# Data for crystals of space group Cm that contain arsenic: band gap and volume per atom

The table lists the band gap and volume per atom of 11 crystals of space group Cm that contain arsenic, calculated with LDA in CP2K.

\begin{tabular}{lrr}
\hline
crystal & band gap (eV) & volume per atom (Å³) \\
\hline
AlGa2In2AsP4 & 1.0 & 22.14 \\
Ga7As2P3N2 & 0.4 & 17.52 \\
Ga2In4As5P & 0.0 & 25.25 \\
AlGa2In2As3P2 & 0.5 & 23.20 \\
B3AsP2 & 1.0 & 11.92 \\
Sb2As2Te3S3 & 0.2 & 25.24 \\
AlGa2InSb3As & 0.0 & 27.83 \\
In7As2P3N2 & 0.0 & 22.31 \\
Al7As2P3N2 & 0.9 & 17.05 \\
Ga2In4AsP5 & 0.6 & 23.48 \\
GeAs2Te2S2 & 0.0 & 24.79 \\
\hline
\end{tabular}

The table shows a broad inverse relation between volume per atom and band gap: a larger volume per atom usually accompanies a smaller band gap. Counter to this, Sb2As2Te3S3 combines a larger volume per atom than In7As2P3N2 (25.24 Å³ against 22.31 Å³) with a larger band gap (0.2 eV against 0.0 eV). The volume per atom of AlGa2In2AsP4, 22.14 Å³, is close to that of In7As2P3N2, 22.31 Å³. Their band gap differs markedly, 1.0 eV against 0.0 eV.